This table gives calculated values of the volume per atom, formation energy and density for 12 crystals that contain phosphorus. The calculations used PBEsol as implemented in VASP. Whether every one of these crystals can actually be made is not something these calculations reveal. Some are known only on paper.

| crystal | volume per atom (Å³) | formation energy (eV/atom) | density (g/cm³) |
|---|---|---|---|
| CoP4 (Immm) | 14.5 | -0.03 | 4.2 |
| Rb2K2ZnP2 (R3m) | 35.3 | -0.36 | 2.5 |
| Al2In4PN5 (Cm) | 15.0 | -0.33 | 5.7 |
| B4AsP3 (R3m) | 12.1 | -0.32 | 3.6 |
| In5SbAs2P2 (R3m) | 28.3 | -0.14 | 5.3 |
| Al3In5Sb5P3 (Pm) | 28.8 | -0.12 | 4.9 |
| InBAsP (P3m1) | 19.1 | 0.15 | 5.0 |
| CdGeP2 (I-42d) | 22.2 | -0.09 | 4.6 |
| Al2Ga2InP5 (Pm) | 21.2 | -0.41 | 3.6 |
| SrZn2P2 (P-3m1) | 19.9 | -0.70 | 4.7 |
| CsCdP (P4/nmm) | 28.7 | -0.36 | 5.3 |
| B6AsP2N3 (Cm) | 8.8 | -0.31 | 3.8 |

Of the crystals in the table, Al2In4PN5 has the highest density at 5.7 g/cm³, and Rb2K2ZnP2 has the lowest, at 2.5 g/cm³. No consistent pattern links the density to the formation energy in these data. Grouping the table shows a mean density of 4.9 g/cm³ among the 5 crystals that contain indium and of 4.1 g/cm³ among the remainder.